## On the minimum direct gaps of crystals of three elements

The table lists minimum direct gaps for 10 crystals of three elements, calculated with LAK in VASP. The geometries come from an earlier PBE+D3(BJ) relaxation. The mean atomic mass is taken from the formula rather than computed.

```
crystal   structure  minimum direct gap (eV)  mean atomic mass (u)
PIF4         P4/nmm                      2.6                    39
MoSeS        P6_3mc                      1.8                    69
InAuCl4        C2/m                      1.4                    76
GaInSe2       P-6m2                      1.3                    86
GeSn2Se6      P-31m                      0.9                    87
HfSnSe4       P-3m1                      1.5                   102
W2Se3S         P3m1                      1.5                   106
GaTlSe2       P-6m2                      0.4                   108
Mo2Te3Se       P3m1                      0.9                   109
Bi2Te2Se       R-3m                      0.5                   150
```

Crystals whose minimum direct gap is larger tend to have a lower mean atomic mass. This does not hold for W2Se3S and GaInSe2. Although W2Se3S has the larger minimum direct gap (1.5 eV against 1.3 eV), its mean atomic mass of 106 u is higher than the 86 u of GaInSe2. The minimum direct gap spans from 0.4 eV for GaTlSe2 to 2.6 eV for PIF4.